## The density and volume per atom of elemental crystals

This section turns to 11 elemental crystals, whose density and volume per atom were computed with PBEsol as implemented in the unnamed plane-wave code and are listed in the table that follows.

| crystal | structure | density (g/cm³) | volume per atom (Å³) |
|---|---|---|---|
| Li | P3_121 | 0.57 | 20.3 |
| Cs | R-3m | 2.06 | 107.3 |
| B | Cm | 2.31 | 7.8 |
| Si | P6_3/mmc | 2.33 | 20.0 |
| Sr | I4/mmm | 2.86 | 50.9 |
| Zr | I4_1/amd | 6.73 | 22.5 |
| In | Cmce | 6.75 | 28.3 |
| Te | R-3m | 6.77 | 31.3 |
| Co | Cmce | 8.86 | 11.0 |
| Hf | R-3m | 13.87 | 21.4 |
| Pt | fcc | 21.54 | 15.0 |

In this table, the volume per atom and the density do not appear to be related in any clear way. The relation used here is that density equals mean atomic mass over volume per atom, with the result in g/cm³ obtained by multiplying by 1.6605 when mass is in u and volume in Å³. The highest density in the table is found for Pt, namely 21.54 g/cm³, and the lowest for Li, namely 0.57 g/cm³.